## Calculated electron affinity, band gap and ionisation energy for single layers

For 17 single layers, the electron affinity, band gap and ionisation energy given below were calculated with HSE03 using VASP 6.6.1. Before these calculations, the crystal structures had been relaxed with PBE.

| crystal | electron affinity (eV) | band gap (eV) | ionisation energy (eV) |
|---|---|---|---|
| HgSnCl4 | 4.75 | 2.61 | 7.356 |
| HfPtSe4 | 4.86 | 0.74 | 5.609 |
| GaS | 3.62 | 3.05 | 6.671 |
| CoC2S2N2 | 4.18 | 1.61 | 5.787 |
| TlF | 1.88 | 4.42 | 6.296 |
| Hf2TeSeS2 | 4.76 | 0.43 | 5.183 |
| HfSn3SeS7 | 5.77 | 1.28 | 7.051 |
| GaBi2SbTe6 | 4.71 | 0.64 | 5.346 |
| SnS2 | 5.10 | 2.20 | 7.294 |
| ScFeCl6 | 5.85 | 2.91 | 8.754 |
| Ge2SeS | 3.21 | 1.74 | 4.942 |
| ZrHfTiS6 | 5.24 | 1.46 | 6.694 |
| Sn2SeS | 3.18 | 1.48 | 4.652 |
| WTe2 | 3.57 | 1.35 | 4.926 |
| MoTe2 | 3.75 | 1.38 | 5.130 |
| Zr2Se3S | 5.44 | 1.47 | 6.912 |
| Ga4In4Se5S3 | 4.19 | 2.21 | 6.403 |

Crystals with a larger electron affinity mostly have a higher ionisation energy as well. The tendency does not hold for Hf2TeSeS2 and GaS. Although Hf2TeSeS2 has the larger electron affinity, 4.76 eV compared with 3.62 eV, its ionisation energy of 5.183 eV is lower than the 6.671 eV of GaS. Although the electron affinity of GaS (3.62 eV) is close to that of WTe2 (3.57 eV), their ionisation energies differ clearly: 6.671 eV against 4.926 eV. The ionisation energy ranges from 4.652 eV for Sn2SeS to 8.754 eV for ScFeCl6. Of the crystals listed, 4 contain tellurium. Their mean ionisation energy is 5.146 eV, compared with 6.494 eV for the others.